### Calculated maximum zone-centre phonon frequency without LO shift and lattice parameter c of crystals of space group P4mm that contain fluorine

We collect here the maximum zone-centre phonon frequency without LO shift and lattice parameter c of 6 crystals of space group P4mm that contain fluorine. Each value was computed with SevenNet-l3i5 using SevenNet 0.13.0.

| crystal | max. phonon at Γ, no LO shift (cm⁻¹) | c (Å) |
|---|---|---|
| Sr2Li2SeSF2 | 422.90 | 9.10 |
| CsRbClF | 160.79 | 7.06 |
| Sr2Cu2SeSF2 | 293.23 | 8.86 |
| NaBiCl2F2 | 306.66 | 6.72 |
| Sr2Au2SeSF2 | 281.65 | 9.45 |
| NaBiBr2F2 | 262.92 | 7.18 |

At 9.45 Å, the lattice parameter c of Sr2Au2SeSF2 is the largest in the set. At 6.72 Å, that of NaBiCl2F2 is the smallest. The lattice parameter c and the maximum zone-centre phonon frequency without LO shift do not appear to be related in any clear way in these data. The mean lattice parameter c is 9.14 Å over the 3 crystals that contain sulfur. Over all other crystals it is 6.99 Å.